For this exercise we calculated the volume per atom, density and bulk modulus of 13 crystals of two elements with LDA, using the unnamed plane-wave code, and collected the results in the table. The mean atomic mass is included for comparison. It is taken from the formula and does not depend on the calculations.

| crystal | structure | mean atomic mass (u) | volume per atom (Å³) | density (g/cm³) | bulk modulus (GPa) |
|---|---|---|---|---|---|
| SiSe2 | Ibam | 62 | 25.92 | 3.97 | 13 |
| TeO2 | P2_12_12_1 | 53 | 13.97 | 6.32 | 30 |
| Na2S | antifluorite | 26 | 21.68 | 1.99 | 34 |
| PbS | Cmcm | 120 | 24.25 | 8.19 | 46 |
| Ta2Se | P4/nmm | 147 | 18.04 | 13.53 | 68 |
| CoSn2 | I4/mcm | 99 | 17.29 | 9.48 | 128 |
| MgO | P6_3/mmc | 20 | 10.67 | 3.14 | 142 |
| TiSi2 | Cmcm | 35 | 13.60 | 4.23 | 144 |
| NiSi2 | fluorite | 38 | 12.80 | 4.97 | 167 |
| NiSi | P2_13 | 43 | 10.87 | 6.63 | 213 |
| AlIr | CsCl type | 110 | 13.10 | 13.89 | 260 |
| TaN | P6/mmm | 97 | 11.13 | 14.54 | 314 |
| Mo2N | I4_1/amd | 69 | 11.56 | 9.86 | 330 |

No crystal in the table exceeds SiSe2 in volume per atom (25.92 Å³), and none falls below MgO (10.67 Å³). Compare the bulk modulus with the volume per atom: where the first is higher, the second is usually smaller. Compare AlIr with MgO. Although AlIr has the higher bulk modulus of the two (260 GPa against 142 GPa), its volume per atom of 13.10 Å³ is larger than the 10.67 Å³ of MgO.